## Crystals of space group R-3m, minimum direct gap, density and volume per atom

Here are minimum direct gap, density and volume per atom for 15 crystals of space group R-3m. All values come from LDA calculations run in VASP.

<table>
<tr><th>crystal</th><th>minimum direct gap (eV)</th><th>density (g/cm³)</th><th>volume per atom (Å³)</th></tr>
<tr><td>NaLuS2</td><td>3.0</td><td>5.360</td><td>20.3</td></tr>
<tr><td>Ag2ICl</td><td>0.3</td><td>7.001</td><td>22.4</td></tr>
<tr><td>NaAlO2</td><td>5.3</td><td>3.714</td><td>9.2</td></tr>
<tr><td>AgBiO2</td><td>2.0</td><td>8.202</td><td>17.7</td></tr>
<tr><td>Y3GaN4</td><td>1.2</td><td>6.383</td><td>12.8</td></tr>
<tr><td>Rb2ICl</td><td>3.6</td><td>3.617</td><td>38.3</td></tr>
<tr><td>GeC</td><td>1.8</td><td>5.852</td><td>12.0</td></tr>
<tr><td>GaAgO2</td><td>2.1</td><td>7.533</td><td>11.6</td></tr>
<tr><td>BaSrO2</td><td>2.3</td><td>5.793</td><td>18.4</td></tr>
<tr><td>MgI2</td><td>3.5</td><td>4.766</td><td>32.3</td></tr>
<tr><td>Sc4GaN5</td><td>1.2</td><td>5.024</td><td>10.6</td></tr>
<tr><td>NaSbF4</td><td>3.7</td><td>4.565</td><td>13.4</td></tr>
<tr><td>Pb4Te3Se</td><td>0.4</td><td>8.562</td><td>31.3</td></tr>
<tr><td>InCuO2</td><td>0.8</td><td>6.576</td><td>13.3</td></tr>
<tr><td>Mg3ZnO4</td><td>3.6</td><td>4.605</td><td>9.1</td></tr>
</table>

Of all crystals in the table, Pb4Te3Se has the highest density (8.562 g/cm³) and Rb2ICl the lowest density (3.617 g/cm³). There is a general tendency for a higher density to come with a smaller minimum direct gap. Compare GaAgO2 with Sc4GaN5: density is 7.533 g/cm³ and 5.024 g/cm³, minimum direct gap is 2.1 eV and 1.2 eV. So GaAgO2 has the higher density but the larger minimum direct gap. If we group the 3 crystals that contain silver on their own, their density averages 7.579 g/cm³. The others average 5.401 g/cm³.